## Calculated gap between filled and empty levels and maximum atomic spin moment of point defects in crystals that contain silicon

Using GPAW at the PBEsol level, we have calculated the gap between filled and empty levels and maximum atomic spin moment of 10 point defects in crystals that contain silicon. The results are collected in the table below.

```
crystal     crystal structure                                            defect  gap between filled and empty levels (eV)  max. spin moment of an atom (μB)
SiGe                      R3m  25% Mn, +2.4% biaxial strain in the (0001) plane                                      0.00                              2.94
Si3Ge5                    R3m        Si vacancy (site 2 of 3), cell of 31 atoms                                      0.00                              0.00
TiSiC2                   P3m1                         N-doped, cell of 36 atoms                                      0.00                              0.09
Si2CN4                   Aea2                 N-on-C antisite, cell of 28 atoms                                      0.75                              0.15
SiGe2Sn3N8                 Pm                                           6.25% C                                      0.19                              0.22
MgSiO3                   C2/m                                            25% Al                                      0.02                              0.29
Si3Ge3N8                   Pm                         C-doped, cell of 28 atoms                                      0.56                              0.24
TiSiO4                  F-43m                        In-doped, cell of 24 atoms                                      0.00                              0.07
Si3N4                   Fd-3m                                          16.7% Fe                                      0.22                              1.72
SiO2                 P4_32_12                        Sb-doped, cell of 24 atoms                                      0.58                              0.20
```

The gap between filled and empty levels and the maximum atomic spin moment do not appear to be related in any systematic way here. The 4 crystals that contain nitrogen have a mean gap between filled and empty levels of 0.43 eV, compared with 0.10 eV for the remainder.